For 16 crystals that contain sulfur, we calculated volume per atom, density and band gap with revPBE+D3(BJ) as implemented in CP2K 2026.2, and the results are collected below. The mean atomic mass column is not a result of the calculations but follows from the formula.

```
crystal,structure,mean atomic mass (u),volume per atom (Å³),density (g/cm³),band gap (eV)
SrS,rock salt,59.84,26.782,3.7,2.5
ZnS,wurtzite,48.72,19.217,4.2,2.3
CdS,wurtzite,72.23,24.968,4.8,1.3
Al2SeS,P-6m2,41.25,21.855,3.1,1.1
Cd4SeS3,P-43m,78.10,25.775,5.0,1.1
Cd2SeS,P-4m2,83.96,26.613,5.2,0.9
Cd2SeS,P3m1,83.96,26.834,5.2,0.9
Cd4Se3S,P-43m,89.83,27.474,5.4,0.8
Ga2S3,R-3c,47.13,17.816,4.4,0.7
InS,C2/m,73.44,22.500,5.4,0.6
SbSeS,C2/m,77.60,23.509,5.5,0.6
Cd2HgSe2S,I-4m2,102.57,27.478,6.2,0.2
Sb2Te2S,R3m,106.16,27.738,6.4,0.2
ZnCd3Hg2Se5S,P3m1,102.56,27.102,6.3,0.0
In6TeC3S2,Cm,76.39,22.025,5.8,0.0
In2CS,R3m,68.43,20.752,5.5,0.0
```

There is a clear tendency in the table for a larger band gap to come with a lower density. The tendency does not hold for Cd2SeS (P-4m2) compared with Ga2S3. Although the band gap of Cd2SeS (P-4m2) is larger, at 0.9 eV against 0.7 eV, its density of 5.2 g/cm³ is higher than the 4.4 g/cm³ of Ga2S3. Likewise, when we compare Cd2HgSe2S with In2CS, we see a larger band gap for Cd2HgSe2S (0.2 eV vs. 0.0 eV) together with a higher density (6.2 g/cm³ vs. 5.5 g/cm³).